Computed mean nearest-neighbour distance and minimum direct gap, crystals of space group Pmm2

The table lists the mean nearest-neighbour distance and minimum direct gap of 9 crystals of space group Pmm2, calculated with LDA in SIESTA 5.4.2. Unlike the other columns, the mean atomic mass is fixed by the formula alone.

| crystal | mean nearest-neighbour distance (Å) | minimum direct gap (eV) | mean atomic mass (u) |
|---|---|---|---|
| Li2HfPbSe4 | 2.691 | 0.5 | 89.43 |
| LiZr2BiSe6 | 2.586 | 0.8 | 87.22 |
| SrCaAsI | 2.871 | 1.1 | 82.38 |
| ZnBeTeSe | 2.459 | 1.6 | 70.24 |
| ZrTiI2N2 | 2.313 | 0.2 | 70.15 |
| Al3Ga3As5N | 2.344 | 0.7 | 56.56 |
| Na2Zn2TeC | 2.338 | 0.3 | 52.73 |
| TaNbO5 | 1.890 | 2.3 | 50.55 |
| Nb2O5 | 1.915 | 2.0 | 37.97 |

Of all entries, SrCaAsI has the largest mean nearest-neighbour distance (2.871 Å). The smallest belongs to TaNbO5 (1.890 Å). Crystals with a higher mean atomic mass mostly have a larger mean nearest-neighbour distance as well. The tendency does not hold for Li2HfPbSe4 and SrCaAsI. Although Li2HfPbSe4 has the higher mean atomic mass, 89.43 u against 82.38 u, its mean nearest-neighbour distance of 2.691 Å is smaller than the 2.871 Å of SrCaAsI.